**Minimum direct gap, mean nearest-neighbour distance and elastic constant C12 of crystals of three elements, calculated values**

The following table holds 14 crystals of three elements together with their minimum direct gap, mean nearest-neighbour distance and elastic constant C12, all calculated by me with PBEsol in VASP.

```json
[
  {"crystal": "K2BaS2 (P-3m1)", "minimum direct gap (eV)": 2.81, "mean nearest-neighbour distance (Å)": 3.077, "C12 (GPa)": 20.9},
  {"crystal": "Ca2AuP (Heusler)", "minimum direct gap (eV)": 0.40, "mean nearest-neighbour distance (Å)": 3.052, "C12 (GPa)": 25.6},
  {"crystal": "KMgCl3 (cubic perovskite)", "minimum direct gap (eV)": 4.83, "mean nearest-neighbour distance (Å)": 2.674, "C12 (GPa)": 19.4},
  {"crystal": "Mg2PBr (P-6m2)", "minimum direct gap (eV)": 0.78, "mean nearest-neighbour distance (Å)": 2.647, "C12 (GPa)": 49.2},
  {"crystal": "Na3NbS4 (P-43m)", "minimum direct gap (eV)": 3.04, "mean nearest-neighbour distance (Å)": 2.479, "C12 (GPa)": 2.3},
  {"crystal": "ScAgS2 (P3m1)", "minimum direct gap (eV)": 1.89, "mean nearest-neighbour distance (Å)": 2.477, "C12 (GPa)": 54.4},
  {"crystal": "Mg2HgS3 (P3m1)", "minimum direct gap (eV)": 1.05, "mean nearest-neighbour distance (Å)": 2.463, "C12 (GPa)": 48.4},
  {"crystal": "GaIn3P4 (P-43m)", "minimum direct gap (eV)": 0.77, "mean nearest-neighbour distance (Å)": 2.443, "C12 (GPa)": 54.5},
  {"crystal": "AuIrSe2 (R-3m)", "minimum direct gap (eV)": 1.05, "mean nearest-neighbour distance (Å)": 2.428, "C12 (GPa)": 62.8},
  {"crystal": "Zr2HfO6 (I4/mmm)", "minimum direct gap (eV)": 3.61, "mean nearest-neighbour distance (Å)": 2.184, "C12 (GPa)": 266.8},
  {"crystal": "MgZn3O4 (P4/mmm)", "minimum direct gap (eV)": 2.53, "mean nearest-neighbour distance (Å)": 2.122, "C12 (GPa)": 102.5},
  {"crystal": "Au4BrN (P-43m)", "minimum direct gap (eV)": 1.01, "mean nearest-neighbour distance (Å)": 2.059, "C12 (GPa)": 76.5},
  {"crystal": "TiSi2C3 (I-4m2)", "minimum direct gap (eV)": 0.75, "mean nearest-neighbour distance (Å)": 1.915, "C12 (GPa)": 49.8},
  {"crystal": "SiSn3O8 (R-3)", "minimum direct gap (eV)": 1.36, "mean nearest-neighbour distance (Å)": 1.905, "C12 (GPa)": 174.8}
]
```

I find the highest elastic constant C12 for Zr2HfO6 (266.8 GPa) and the lowest for Na3NbS4 (2.3 GPa). The mean nearest-neighbour distance and the elastic constant C12 tend to move in opposite directions: where the mean nearest-neighbour distance is larger, the elastic constant C12 is mostly lower.

Not every pair follows this. For Ca2AuP the mean nearest-neighbour distance is 3.052 Å and for Na3NbS4 it is 2.479 Å, so Ca2AuP has the larger mean nearest-neighbour distance, yet the elastic constant C12 of Ca2AuP, 25.6 GPa, is higher than that of Na3NbS4, 2.3 GPa. The mean elastic constant C12 is 181.4 GPa among the 3 crystals that contain oxygen and 42.2 GPa among the others.